We calculated the mean nearest-neighbour distance, work function and surface energy of 8 films with (10-10) faces with PBEsol in GPAW and give the results in the table.

| crystal | crystal structure | film | mean nearest-neighbour distance (Å) | work function (eV) | surface energy (J/m²) |
|---|---|---|---|---|---|
| In(10-10) | hcp | 11.6 Å | 3.21 | 3.9 | 0.398 |
| Na3Bi(10-10) | P6_3/mmc | 9.4 Å | 3.02 | 3.1 | 0.592 |
| PtSn(10-10) | NiAs type | 14.3 Å | 2.70 | 4.4 | 1.103 |
| FeGe(10-10) | P6/mmm | 9.9 Å | 2.41 | 4.5 | 1.804 |
| CuPt(10-10) | R-3m | 3.9 Å | 2.53 | 5.4 | 2.074 |
| Al3Pt2(10-10) | P-3m1 | 10.9 Å | 2.48 | 4.8 | 2.100 |
| Re(10-10) | hcp | 11.9 Å | 2.69 | 4.8 | 3.294 |
| HfTa2C3(10-10) | P-3m1 | 8.3 Å | 2.08 | 4.5 | 4.069 |

- The surface energy ranges from 0.398 J/m² for In(10-10) up to 4.069 J/m² for HfTa2C3(10-10).
- On the whole, the surface energy falls as the mean nearest-neighbour distance rises: where the mean nearest-neighbour distance is larger, the surface energy tends to be lower.
- Compare Re(10-10) and FeGe(10-10): the mean nearest-neighbour distance is 2.69 Å for Re(10-10) and 2.41 Å for FeGe(10-10), while the surface energy is 3.294 J/m² and 1.804 J/m². So here the larger mean nearest-neighbour distance goes with the higher surface energy.
- PtSn(10-10) and Re(10-10) have nearly the same mean nearest-neighbour distance, 2.70 Å and 2.69 Å, yet their surface energies clearly differ: 1.103 J/m² and 3.294 J/m².